## Calculated ionisation energy, band gap and electron affinity of films that contain scandium

Ionisation energy, band gap and electron affinity, calculated with HSE06 in VASP 6.6.1, for 10 films that contain scandium. Values are below. Before these runs, all structures were relaxed with PBE.

| crystal | crystal structure | film | ionisation energy (eV) | band gap (eV) | electron affinity (eV) |
|---|---|---|---|---|---|
| YScN2(110) | P4/mmm | 7.1 Å | 3.709 | 1.158 | 2.55 |
| ScAlGaN3(010) | Imm2 | 6.6 Å | 5.095 | 3.040 | 2.05 |
| Sc2BiN3(010) | Immm | 9.6 Å | 4.071 | 2.403 | 1.67 |
| Sc2GeTe3Se(010) | Imm2 | 8.8 Å | 4.958 | 1.229 | 3.73 |
| ScGaO3(100) | C2/m | 12.7 Å | 7.617 | 5.139 | 2.48 |
| ScInS3(010) | Cm | 7.6 Å | 7.051 | 2.530 | 4.52 |
| ScCuS2(11-20) | P3m1 | 5.6 Å | 5.645 | 2.043 | 3.60 |
| ScAlN2(11-20) | P3m1 | 6.7 Å | 5.049 | 3.208 | 1.84 |
| ScGaN2(11-20) | P3m1 | 10.2 Å | 4.994 | 2.900 | 2.09 |
| YSc2N3(010) | Immm | 4.7 Å | 3.662 | 1.602 | 2.06 |

ScGaO3(100) has the highest ionisation energy in the table, 7.617 eV. YSc2N3(010) has the lowest, 3.662 eV. Ionisation energy and band gap tend to rise together here. There are exceptions. One case that does not fit: ScInS3(010) against ScAlN2(11-20). The ionisation energy of ScInS3(010) is higher (7.051 eV against 5.049 eV). Its band gap is smaller (2.530 eV against 3.208 eV).